Computed minimum direct gaps for crystals that contain calcium

Using VASP at the r2SCAN level, we calculated the minimum direct gaps of 9 crystals that contain calcium. The table summarizes the results. Prior relaxation of the structures used PBEsol. Unlike the other columns, the mean atomic mass comes directly from the formula, not from the calculations.

| crystal | structure | minimum direct gap (eV) | mean atomic mass (u) |
|---|---|---|---|
| KCaF3 | cubic perovskite | 7.275 | 27.2 |
| CaZrAl2O6 | P4/mmm | 2.868 | 28.1 |
| Ca2ZrTiO6 | I4/m | 3.409 | 31.5 |
| CaCl2 | fluorite | 5.356 | 37.0 |
| BaCaSb4O12 | P-31m | 3.655 | 47.6 |
| CaTaSbO6 | F-43m | 3.748 | 48.8 |
| Ba3CaTa2O9 | P-3m1 | 3.941 | 63.9 |
| CaInAs | P3m1 | 0.890 | 76.6 |
| CaI2 | Pnnm | 3.897 | 98.0 |

No consistent trend connects the mean atomic mass with the minimum direct gap here.